**Phosphorus-doped crystals: computed distance to the site's neighbours and change in volume per atom**

Each row is one of 15 phosphorus-doped crystals. The columns hold the distance to the site's neighbours and change in volume per atom. We calculated them in VASP with rev-vdW-DF2.

```json
[
  {"crystal": "GeSb2Te3Se", "crystal structure": "R3m", "defect": "P-doped, cell of 28 atoms", "mean distance to neighbours (Å)": 2.66, "change in volume (%)": -2.48},
  {"crystal": "Mo2Te3S", "crystal structure": "P3m1", "defect": "P-doped, cell of 24 atoms", "mean distance to neighbours (Å)": 2.44, "change in volume (%)": -0.49},
  {"crystal": "Ga3InS4", "crystal structure": "P3m1", "defect": "P-doped, cell of 32 atoms", "mean distance to neighbours (Å)": 2.33, "change in volume (%)": -0.81},
  {"crystal": "WMoTe2Se2", "crystal structure": "P3m1", "defect": "P-doped, cell of 36 atoms", "mean distance to neighbours (Å)": 2.41, "change in volume (%)": -0.79},
  {"crystal": "ZrHf3Se8", "crystal structure": "P2/m", "defect": "P-doped, cell of 24 atoms", "mean distance to neighbours (Å)": 2.54, "change in volume (%)": -1.89},
  {"crystal": "ZrCl3", "crystal structure": "P6_3/mcm", "defect": "P-doped, cell of 24 atoms", "mean distance to neighbours (Å)": 2.42, "change in volume (%)": 1.77},
  {"crystal": "SnSe2", "crystal structure": "CdI2 type", "defect": "P-doped, cell of 27 atoms", "mean distance to neighbours (Å)": 2.64, "change in volume (%)": -3.01},
  {"crystal": "PdTe2", "crystal structure": "Pa-3", "defect": "P-doped, cell of 24 atoms", "mean distance to neighbours (Å)": 2.55, "change in volume (%)": -1.99},
  {"crystal": "GeSb4Te7", "crystal structure": "P-3m1", "defect": "P-doped, cell of 36 atoms", "mean distance to neighbours (Å)": 2.82, "change in volume (%)": -2.03},
  {"crystal": "Ge2Sb2Te5", "crystal structure": "P-3m1", "defect": "P-doped, cell of 36 atoms", "mean distance to neighbours (Å)": 2.73, "change in volume (%)": -2.68},
  {"crystal": "WTe2", "crystal structure": "P6_3/mmc", "defect": "P-doped, cell of 24 atoms", "mean distance to neighbours (Å)": 2.42, "change in volume (%)": -1.93},
  {"crystal": "Ga2SeS", "crystal structure": "P-6m2", "defect": "P-doped, cell of 32 atoms", "mean distance to neighbours (Å)": 2.34, "change in volume (%)": -0.76},
  {"crystal": "WSeS", "crystal structure": "P3m1", "defect": "P-doped, cell of 36 atoms", "mean distance to neighbours (Å)": 2.44, "change in volume (%)": -0.73},
  {"crystal": "Al2TeSe", "crystal structure": "P6_3mc", "defect": "P-doped, cell of 32 atoms", "mean distance to neighbours (Å)": 2.38, "change in volume (%)": -1.81},
  {"crystal": "PtSnS4", "crystal structure": "P3m1", "defect": "P-doped, cell of 24 atoms", "mean distance to neighbours (Å)": 2.37, "change in volume (%)": -1.51}
]
```

The largest change in volume per atom belongs to P-doped ZrCl3 (1.77 %). The smallest change in volume per atom belongs to P-doped SnSe2 (−3.01 %). In most cases a larger distance to the site's neighbours goes with a smaller change in volume per atom. P-doped Mo2Te3S and P-doped PtSnS4 break the pattern. P-doped Mo2Te3S has the larger distance to the site's neighbours, at 2.44 Å against 2.37 Å. Its change in volume per atom, −0.49 %, is larger than the −1.51 % of P-doped PtSnS4. The 3 crystals that contain germanium have a mean change in volume per atom of −2.40 %. For the others the mean is −1.16 %. Here is a pair with almost the same distance to the site's neighbours: P-doped WMoTe2Se2 at 2.41 Å, P-doped ZrCl3 at 2.42 Å. The change in volume per atom tells them apart. It is −0.79 % for P-doped WMoTe2Se2 and 1.77 % for P-doped ZrCl3.